### Single layers: band gap and ionisation energy

Below are vdW-DF results for 8 single layers. The calculations were run in SIESTA 5.4.2 and give the band gap and ionisation energy of each crystal. All calculations start from structures that PBE+D3(BJ) had already relaxed.

| crystal | band gap (eV) | ionisation energy (eV) |
|---|---|---|
| BiSbTe3 | 0.98 | 5.1 |
| LaBiS2O | 0.95 | 5.2 |
| MoSe2 | 1.56 | 5.6 |
| GaSe | 2.17 | 5.9 |
| Bi2Se3 | 1.11 | 6.0 |
| Pd3P2S8 | 1.83 | 6.3 |
| ZrHfS4 | 1.16 | 6.4 |
| BiI3 | 2.62 | 6.5 |

Of all crystals listed, BiI3 has the highest ionisation energy (6.5 eV). BiSbTe3 has the lowest ionisation energy (5.1 eV). Sorting by ionisation energy roughly sorts the crystals by band gap as well. Where the ionisation energy is higher, the band gap is usually larger. An example against the trend is ZrHfS4. Its ionisation energy of 6.4 eV exceeds the 5.9 eV of GaSe. Its band gap of 1.16 eV is nonetheless smaller than that of GaSe, which is 2.17 eV.